Each of the 13 single layers below was calculated with PW91 in GPAW, and the table gives the resulting ionisation energy, electron affinity and band gap. Before these calculations, the structures had been relaxed with PBE.

```
crystal	ionisation energy (eV)	electron affinity (eV)	band gap (eV)
GaBi2SbTe6	5.138	4.9	0.239
GeBiSbSe4	5.618	4.8	0.788
Bi3SbTe6	5.374	4.6	0.813
GeBiSbTe4	5.125	4.2	0.888
Ge2IN	5.208	4.3	0.904
Ge4Te3Se	4.348	3.4	0.919
GeTe	4.308	3.4	0.944
GeBiSbS4	5.974	5.0	1.007
TaReS4	5.625	4.5	1.114
Sb2S3	5.559	4.4	1.202
CrI3	5.865	4.6	1.310
CrBr3	6.370	4.8	1.558
CrCl3	6.765	5.0	1.782
```

As a tendency, the crystals with the higher ionisation energies are also those with the larger electron affinities, with some exceptions. Compare TaReS4 and GaBi2SbTe6: the ionisation energy is 5.625 eV for TaReS4 and 5.138 eV for GaBi2SbTe6, while the electron affinity is 4.5 eV and 4.9 eV. So here the higher ionisation energy goes with the smaller electron affinity. The ionisation energy is highest for CrCl3 (6.765 eV) and lowest for GeTe (4.308 eV). The mean ionisation energy is 6.333 eV for the 3 crystals that contain chromium and 5.228 eV for those that do not.